The table lists the electron affinity and minimum direct gap of 12 films with (110) faces. All values were calculated with LDA in GPAW. These calculations start from structures relaxed with PBEsol.

```
crystal	crystal structure	film	electron affinity (eV)	minimum direct gap (eV)
SiGeO4(110)	C222_1	15.0 Å	4.42	4.2
Na2Li3I5(110)	–	10 Å, Na at the surface	2.22	3.1
ZnBeO2(110)	I-42d	9.0 Å	4.00	2.9
TiO2(110)	I4_1/amd	10.7 Å	4.94	2.3
K2Tl3I5(110)	–	15 Å, K at the surface	3.19	2.2
TlI(110)	–	15 Å, Tl at the surface	4.05	1.7
InAlN2(110)	I-42d	10.0 Å	4.64	1.2
GaCuSe2(110)	I-42d	5.9 Å	4.71	0.9
InP(110)	zinc blende	16.6 Å	4.37	0.9
Pb2SeS(110)	P4mm	18.4 Å	3.76	0.8
BeSnP2(110)	–	10 Å, P at the surface	4.92	0.7
SnSe(110)	rock salt	12.6 Å	4.36	0.4
```

For these crystals, the minimum direct gap and the electron affinity appear unrelated. The minimum direct gap of SiGeO4(110) is 4.2 eV, the largest in the table. The minimum direct gap of SnSe(110) is 0.4 eV, the smallest.